**Films with (10-10) faces, computed electron affinity, band gap and ionisation energy**

For 8 films with (10-10) faces, the electron affinity, band gap and ionisation energy were calculated with WC using GPAW. The results are collected in the following table. The geometries were not relaxed in these calculations but taken from an earlier relaxation with PBEsol.

```
crystal        crystal structure    film  electron affinity (eV)  band gap (eV)  ionisation energy (eV)
InSb(10-10)             wurtzite   8.0 Å                   3.787            0.7                   4.511
BP(10-10)               wurtzite  11.0 Å                   4.272            0.6                   4.829
InAs(10-10)             wurtzite  14.9 Å                   4.454            0.4                   4.849
ScAuO2(10-10)           P6_3/mmc   8.4 Å                   3.211            1.9                   5.138
CdTe(10-10)             wurtzite   7.9 Å                   3.859            1.5                   5.316
AlAs(10-10)             wurtzite  10.4 Å                   3.882            1.5                   5.372
ZnSe(10-10)             wurtzite   3.4 Å                   3.176            2.5                   5.694
SiO2(10-10)               P3_221  11.4 Å                   4.774            2.6                   7.408
```

On the whole, the ionisation energy is higher where the band gap is larger, though the tendency is not strict. InSb(10-10) and InAs(10-10) run against this tendency. InSb(10-10) has the larger band gap of the two (0.7 eV against 0.4 eV), yet its ionisation energy is lower (4.511 eV against 4.849 eV). The ionisation energy ranges from 4.511 eV for InSb(10-10) to 7.408 eV for SiO2(10-10).